A look at point defects in crystals that contain nitrogen through their substitution energy, distance to the site's neighbours and change in volume per atom

None of the numbers in this table were measured. They are the substitution energy, distance to the site's neighbours and change in volume per atom of 8 point defects in crystals that contain nitrogen, computed with MACE-MPA-0 in MACE.

| crystal | crystal structure | defect | substitution energy (eV) | mean distance to neighbours (Å) | change in volume (%) |
|---|---|---|---|---|---|
| AlN | wurtzite | Sn-doped, cell of 48 atoms | 3.854 | 2.079 | 2.515 |
| Al2GaN3 | P3m1 | Sc-doped, cell of 48 atoms | 0.090 | 2.049 | 1.372 |
| Al3InN4 | P3m1 | Zn-doped, cell of 32 atoms | 3.513 | 2.041 | 1.049 |
| Ba3NaN | P6_3/mmc | C-doped, cell of 30 atoms | 2.742 | 2.817 | 0.656 |
| MgSiN2 | Pna2_1 | O-doped, cell of 32 atoms | −2.126 | 1.861 | 0.621 |
| InAlN2 | P3m1 | O-doped, cell of 36 atoms | −2.563 | 2.133 | 0.540 |
| GaN | wurtzite | C-doped, −0.75% biaxial strain in the (0001) plane, cell of 36 atoms | 2.677 | 1.942 | 0.217 |
| In2AsN | R3m | O-doped, −2% biaxial strain in the (0001) plane, cell of 28 atoms | −2.740 | 2.399 | 0.154 |

The largest change in volume per atom belongs to Sn-doped AlN (2.515 %), while O-doped In2AsN has the smallest (0.154 %). There is a general tendency in the table for a larger change in volume per atom to go along with a higher substitution energy.

Compare Sc-doped Al2GaN3 and C-doped Ba3NaN: the change in volume per atom is larger for Sc-doped Al2GaN3 (1.372 %, against 0.656 %), while the substitution energy is lower (0.090 eV, against 2.742 eV). Of the crystals in the table, 4 contain aluminium. Their mean change in volume per atom is 1.369 %, against 0.412 % for the others.

The defects considered here are neutral, and their energies refer to atoms exchanged with the pure elements.